Table: elastic constant C33, elastic constant C13 and volume per atom of crystals of space group P-3m1

Calculated elastic constant C33, elastic constant C13 and volume per atom for 8 crystals of space group P-3m1 are tabulated here. Method: PBEsol, program: unnamed code.

\begin{tabular}{lrrr}
\hline
crystal & C33 (GPa) & C13 (GPa) & volume per atom (Å³) \\
\hline
IrRu & 699.77 & 216 & 13.71 \\
Ti3CN2 & 533.22 & 166 & 9.49 \\
Sc2HfN3 & 457.73 & 117 & 11.21 \\
Zr3CN2 & 445.19 & 160 & 12.12 \\
PdRu & 428.13 & 162 & 13.97 \\
Ti3MoSi2 & 349.53 & 86 & 14.47 \\
Ti3MoGe2 & 330.99 & 87 & 15.01 \\
Ti3Al2Mo & 275.48 & 76 & 15.62 \\
\hline
\end{tabular}

As a rule, though not without exceptions, a crystal with a higher elastic constant C33 has a smaller volume per atom. The comparison between IrRu and Sc2HfN3 breaks the pattern. The elastic constant C33 is 699.77 GPa for IrRu and 457.73 GPa for Sc2HfN3, but the volume per atom of IrRu, 13.71 Å³, is larger than the 11.21 Å³ found for Sc2HfN3.